**Computed minimum direct gaps of crystals of four elements**

I computed minimum direct gaps for 13 crystals of four elements with rev-vdW-DF2, using Quantum ESPRESSO 7.5. The results are in the table. The mean atomic mass is not a calculated result. It follows from the formula.

| crystal | minimum direct gap (eV) | mean atomic mass (u) |
|---|---|---|
| ZnGe2SnO4 (I4mm) | 1.4 | 49.17 |
| HgWSeO6 (P-42_1m) | 2.3 | 62.16 |
| ZnSnPb2O4 (I4mm) | 1.2 | 82.81 |
| SnPb2Te2Se (P3m1) | 0.4 | 144.55 |
| GeSnSb4Te8 (R-3m) | 0.2 | 121.37 |
| SnPb2TeSe2 (P3m1) | 0.2 | 136.44 |
| BePbSeS (P3m1) | 0.7 | 81.81 |
| MgGa2SiO6 (P-6m2) | 0.8 | 28.78 |
| SnPbSeS (P-6m2) | 0.4 | 109.24 |
| PbHClO (Pnma) | 3.3 | 64.91 |
| Al3B3PN5 (Cm) | 1.7 | 17.87 |
| AlB5P2N4 (P3m1) | 1.0 | 16.58 |
| AlGaBN3 (Cmcm) | 2.3 | 24.92 |

- Averaged over the 3 crystals that contain tellurium, the minimum direct gap is 0.3 eV. For the others it is 1.5 eV.
- Where the mean atomic mass is higher, the minimum direct gap is mostly smaller.
- Compare PbHClO and AlB5P2N4. The mean atomic mass of PbHClO is higher (64.91 u against 16.58 u), but its minimum direct gap, 3.3 eV, is larger than that of AlB5P2N4, 1.0 eV.